Here we look at 7 films with (11-20) faces. Their work function, maximum atomic spin moment and density of states near the Fermi level were calculated in CP2K 2026.2 with PBE, and the table below shows the results. The crystal structures used here had been relaxed beforehand with PBEsol.

```
crystal          crystal structure   film  work function (eV)  max. spin moment of an atom (μB)  DOS within 0.2 eV of the Fermi level (states/eV per atom)
NiCu(11-20)                WC type  6.2 Å               4.576                               0.6                                                        1.0
CrSb(11-20)              NiAs type  3.9 Å               5.047                               3.7                                                        0.4
SrMn2As2(11-20)              P-3m1  5.9 Å               3.231                               3.2                                                        0.6
TiCrSb2(11-20)               P-3m1  6.1 Å               4.183                               3.8                                                        0.6
Co3Ge2(11-20)                P-6m2  3.9 Å               4.624                               1.3                                                        1.3
FePt(11-20)                   R-3m  5.4 Å               4.516                               3.2                                                        0.9
CoNiCu(11-20)                 P3m1  6.2 Å               4.471                               2.0                                                        1.0
```

On the whole, the maximum atomic spin moment falls as the density of states near the Fermi level rises: where the density of states near the Fermi level is higher, the maximum atomic spin moment is usually smaller. Contrary to this tendency, TiCrSb2(11-20) has a higher density of states near the Fermi level than CrSb(11-20) (0.6 states/eV per atom against 0.4 states/eV per atom), while its maximum atomic spin moment is larger (3.8 μB against 3.7 μB). The maximum atomic spin moment is largest for TiCrSb2(11-20), at 3.8 μB, and smallest for NiCu(11-20), at 0.6 μB.